This table holds calculated maximum atomic orbital moment, band gap and maximum atomic spin moment for 6 crystals of space group Cmcm. The method was PBEsol+SOC, and the program was VASP 6.6.1. Structures come from an earlier relaxation with PBEsol.

```
crystal  max. orbital moment of an atom (μB)  band gap (eV)  max. spin moment of an atom (μB)
NiCN2                                   0.08            0.2                              0.99
MgVO3                                   0.02            0.9                              0.99
VZnO3                                   0.02            0.7                              0.99
MnB                                     0.01            0.0                              1.71
FeCN2                                   0.07            0.0                              3.15
GdYCuO4                                 0.02            0.0                              6.73
```

Crystals with a larger maximum atomic spin moment mostly have a smaller band gap. The 3 crystals that contain oxygen have a mean band gap of 0.5 eV, the others one of 0.1 eV.